A table of volume per atom, formation energy and density for crystals that contain germanium

The following table gives 12 crystals that contain germanium together with their volume per atom, formation energy and density, as obtained from PBEsol calculations run in VASP. Unlike the other columns, the mean atomic mass needs no calculation of this kind, since it is fixed by the formula.

| crystal | structure | volume per atom (Å³) | formation energy (eV/atom) | density (g/cm³) | mean atomic mass (u) |
|---|---|---|---|---|---|
| LaPt2GeSn | Pmm2 | 20.66 | -0.9254 | 11.58 | 144 |
| Cs4GePb3Br12 | Im-3m | 38.55 | -1.3611 | 4.70 | 109 |
| Pd3PtGe4 | Pm | 15.92 | -0.5135 | 10.49 | 101 |
| TiPtGe2 | Pmn2_1 | 16.25 | -0.5428 | 9.92 | 97 |
| ZrGe5Sn4 | R3m | 28.58 | 0.1574 | 5.40 | 93 |
| Ti2Ta2Si3Ge | Pmm2 | 15.29 | -0.4278 | 8.34 | 77 |
| Si6Ge3Sn7 | Pm | 26.40 | 0.1527 | 4.79 | 76 |
| Ga2GeSe | I-42d | 23.61 | -0.2661 | 5.12 | 73 |
| Ni4SiGe3 | Pmn2_1 | 12.79 | -0.4206 | 7.80 | 60 |
| Ti2SiGe3 | P3m1 | 19.03 | 0.3836 | 4.97 | 57 |
| GeSnC2 | P-4m2 | 13.82 | 0.6157 | 6.47 | 54 |
| Si4GeSnPbC5 | Cm | 13.69 | 0.4975 | 5.77 | 48 |

Of all the crystals in the table, GeSnC2 has the highest formation energy, at 0.6157 eV/atom, and Cs4GePb3Br12 the lowest formation energy, at -1.3611 eV/atom. As a rule, though not without exceptions, the crystals whose formation energy is higher have a lower mean atomic mass. One exception is worth pointing out: ZrGe5Sn4 has a higher formation energy than Ni4SiGe3 (0.1574 eV/atom against -0.4206 eV/atom), but its mean atomic mass is higher, 93 u compared with 60 u. The mean formation energy is -0.6606 eV/atom for the 3 crystals that contain platinum and -0.0743 eV/atom for all other crystals in the table. Whether all of these crystals can be made is not something these calculations can answer. Some of them exist only on paper.